# Calculated minimum optical phonon frequency, Young's modulus, Debye temperature and elastic constant C11 for crystals that contain cadmium

This table holds minimum optical phonon frequency, Young's modulus, Debye temperature and elastic constant C11 for 8 crystals that contain cadmium. The values come from r2SCAN calculations in the unnamed code.

```
crystal     structure  min. optical phonon at Γ (cm⁻¹)  Young's modulus (GPa)  elastic Debye temperature (K)  C11 (GPa)
Y3CdN           Pm-3m                           100.30                    156                         389.17      170.1
BeCd5Se3S3       P3m1                            22.93                     46                         209.69       79.2
CdTiO3            R3c                            99.10                    176                         492.10      309.1
Al3Cd           P-6m2                            59.88                     74                         315.71      113.9
CdCO3            R-3c                            89.82                     97                         399.38      193.6
BaCd2As2        P-3m1                            57.14                     75                         240.76       96.8
GaInCdTe4         I-4                            48.55                     41                         173.61       41.6
ZnCd5Se3S3       P3m1                            23.19                     48                         209.63       85.3
```

Where the minimum optical phonon frequency is higher, the Young's modulus is mostly higher as well. One exception: Y3CdN has a higher minimum optical phonon frequency than CdTiO3 (100.30 cm⁻¹ against 99.10 cm⁻¹), while its Young's modulus is lower (156 GPa against 176 GPa). Y3CdN has the highest minimum optical phonon frequency in the table (100.30 cm⁻¹), and BeCd5Se3S3 has the lowest (22.93 cm⁻¹).